Using PBEsol in the unnamed plane-wave code, we obtained the product of resistivity and mean free path, Drude plasma energy and bulk modulus of 9 crystals of space group F-43m that contain copper. The table shows them.

| crystal | resistivity × mean free path (×10⁻¹⁶ Ω m²) | Drude plasma energy (eV) | bulk modulus (GPa) |
|---|---|---|---|
| TiCu4Ir | 11.2 | 3.2 | 206 |
| CoCuAgMo | 11.0 | 3.2 | 204 |
| TiAlCuIr | 10.5 | 3.8 | 195 |
| TiCu4Ru | 15.3 | 2.5 | 195 |
| AlNiCu2 | 6.7 | 7.9 | 169 |
| TiAlNiCu | 15.8 | 3.3 | 165 |
| InCu4Pd | 13.6 | 5.1 | 152 |
| Cu4PdSn | 9.2 | 6.0 | 146 |
| Cu4AuSn | 8.9 | 7.1 | 139 |

A trend links the two properties. When the Drude plasma energy is higher, the bulk modulus is usually lower. AlNiCu2 and InCu4Pd go against this trend. The Drude plasma energy of AlNiCu2 is higher (7.9 eV against 5.1 eV). Yet its bulk modulus is higher: 169 GPa against 152 GPa. The mean bulk modulus is 190 GPa among the 4 crystals that contain titanium and 162 GPa among the remaining ones. The highest bulk modulus in the table belongs to TiCu4Ir (206 GPa). The lowest bulk modulus belongs to Cu4AuSn (139 GPa).